What follows is a table of maximum atomic spin moment and surface energy for 7 films with (110) faces, all of it calculated with PBEsol in VASP 6.6.1.

```
crystal,crystal structure,film,max. spin moment of an atom (μB),surface energy (J/m²)
CeAlSi(110),I4_1md,4.4 Å,0.8,1.3
VAu4(110),I4/m,9.1 Å,1.9,1.4
FeCu(110),P4/mmm,7.0 Å,2.8,2.2
Fe4CoPt5(110),P4/mmm,5.7 Å,3.1,2.6
FeCo(110),CsCl type,11.9 Å,2.8,2.6
Fe(110),bcc,11.8 Å,2.4,2.9
V2MnFe(110),P4/mmm,6.0 Å,1.0,3.1
```

The largest maximum atomic spin moment in the table belongs to Fe4CoPt5(110), at 3.1 μB, and the smallest to CeAlSi(110), at 0.8 μB. Knowing the maximum atomic spin moment of a crystal in this table does not help much in guessing its surface energy.